## Maximum zone-centre phonon frequency without LO shift, minimum optical phonon frequency and mean nearest-neighbour distance for a set of crystals of four elements

For 11 crystals of four elements, the table gives maximum zone-centre phonon frequency without LO shift, minimum optical phonon frequency and mean nearest-neighbour distance as calculated with PET-OMat-S in UPET.

```json
[
  {"crystal": "Li3VNi3O8 (R-3m)", "max. phonon at Γ, no LO shift (cm⁻¹)": 651.7, "min. optical phonon at Γ (cm⁻¹)": -202, "mean nearest-neighbour distance (Å)": 1.965},
  {"crystal": "Hf2NbGeO8 (Amm2)", "max. phonon at Γ, no LO shift (cm⁻¹)": 724.8, "min. optical phonon at Γ (cm⁻¹)": -77, "mean nearest-neighbour distance (Å)": 2.008},
  {"crystal": "Ti4Ta2CN (P-3m1)", "max. phonon at Γ, no LO shift (cm⁻¹)": 640.4, "min. optical phonon at Γ (cm⁻¹)": 19, "mean nearest-neighbour distance (Å)": 2.321},
  {"crystal": "Al2In3Bi2As3 (R3m)", "max. phonon at Γ, no LO shift (cm⁻¹)": 328.6, "min. optical phonon at Γ (cm⁻¹)": 23, "mean nearest-neighbour distance (Å)": 2.654},
  {"crystal": "InAuTeSe (R3m)", "max. phonon at Γ, no LO shift (cm⁻¹)": 153.6, "min. optical phonon at Γ (cm⁻¹)": 25, "mean nearest-neighbour distance (Å)": 2.727},
  {"crystal": "Ga5Sb3AsP (R3m)", "max. phonon at Γ, no LO shift (cm⁻¹)": 327.1, "min. optical phonon at Γ (cm⁻¹)": 34, "mean nearest-neighbour distance (Å)": 2.538},
  {"crystal": "GaCuAg5Sn (Pmm2)", "max. phonon at Γ, no LO shift (cm⁻¹)": 158.8, "min. optical phonon at Γ (cm⁻¹)": 47, "mean nearest-neighbour distance (Å)": 2.839},
  {"crystal": "Al8Ag2PtRu (C2)", "max. phonon at Γ, no LO shift (cm⁻¹)": 318.2, "min. optical phonon at Γ (cm⁻¹)": 49, "mean nearest-neighbour distance (Å)": 2.623},
  {"crystal": "Al2Cu2Te3S (C2)", "max. phonon at Γ, no LO shift (cm⁻¹)": 367.0, "min. optical phonon at Γ (cm⁻¹)": 55, "mean nearest-neighbour distance (Å)": 2.427},
  {"crystal": "YSc2In2N5 (R3m)", "max. phonon at Γ, no LO shift (cm⁻¹)": 596.7, "min. optical phonon at Γ (cm⁻¹)": 77, "mean nearest-neighbour distance (Å)": 2.313},
  {"crystal": "V3Co4NiSi4 (Pm)", "max. phonon at Γ, no LO shift (cm⁻¹)": 457.2, "min. optical phonon at Γ (cm⁻¹)": 121, "mean nearest-neighbour distance (Å)": 2.319}
]
```

Crystals with a higher maximum zone-centre phonon frequency without LO shift mostly have a smaller mean nearest-neighbour distance. Against this tendency, Hf2NbGeO8 has a higher maximum zone-centre phonon frequency without LO shift than Li3VNi3O8 (724.8 cm⁻¹ against 651.7 cm⁻¹) and yet a larger mean nearest-neighbour distance (2.008 Å against 1.965 Å). At 2.839 Å, the mean nearest-neighbour distance of GaCuAg5Sn is the largest in the table. At 1.965 Å, that of Li3VNi3O8 is the smallest. The table lists imaginary phonon frequencies as negative numbers, and any such value shows that the structure is unstable in this form.